## Computed mean nearest-neighbour distance and surface energy of films that contain aluminium

The following 9 films that contain aluminium were calculated with MACE-MPA-0 in MACE. The table gives their mean nearest-neighbour distance and surface energy.

```
crystal          crystal structure    film  mean nearest-neighbour distance (Å)  surface energy (J/m²)
InAlSb2(11-20)                P3m1  11.2 Å                                 2.72                   0.40
AlBiO3(11-20)                  R3c   5.4 Å                                 1.89                   0.47
AlGaSbP(11-20)                 R3m   6.2 Å                                 2.42                   0.49
Li3AlGa2O6(010)                 Cm  13.8 Å                                 1.81                   0.72
AlAg(0001)                    R-3m   9.0 Å                                 2.78                   0.74
AlGa4As5(100)                  I-4   9.0 Å                                 2.52                   0.85
Al3GaPN3(11-20)               P3m1   6.6 Å                                 1.91                   1.07
TiAlCoNi(110)                 P4mm   6.3 Å                                 2.46                   1.74
GaAlN2(11-20)                 R-3m   7.4 Å                                 2.00                   1.90
```

Sorting by surface energy does not produce any recognizable order in the mean nearest-neighbour distance. The largest and smallest values of surface energy are found for GaAlN2(11-20) (1.90 J/m²) and InAlSb2(11-20) (0.40 J/m²) respectively.